## Comparing minimum direct gap and volume per atom across crystals that contain selenium

For this part of the report we calculated the minimum direct gap and volume per atom of 7 crystals that contain selenium using PBEsol+D3(BJ)-ATM in the unnamed code, and the results are collected in the table. The mean atomic mass in the table is not a calculated result, since it follows directly from the formula.

```
crystal	minimum direct gap (eV)	volume per atom (Å³)	mean atomic mass (u)
WSeS (R3m)	1.93	17.6	98
WSe2 (P6_3/mmc)	1.66	18.9	114
MoSe2 (P6_3/mmc)	1.54	18.8	85
WMoSe2S2 (P-6m2)	1.29	17.7	84
Mg4TeSe3 (Pm-3m)	1.26	20.9	58
GaInSe2 (P-6m2)	0.51	25.4	86
Hf4Se3S5 (Cm)	0.45	21.4	93
```

Looking at the minimum direct gap, the two ends are WSeS (1.93 eV) and Hf4Se3S5 (0.45 eV). Most of the time, the crystals whose minimum direct gap is larger are the ones whose volume per atom is smaller. WSe2 and WMoSe2S2 depart from this pattern. The minimum direct gap is larger for WSe2 (1.66 eV) than for WMoSe2S2 (1.29 eV), yet the volume per atom of WSe2, at 18.9 Å³, is larger than the 17.7 Å³ found for WMoSe2S2.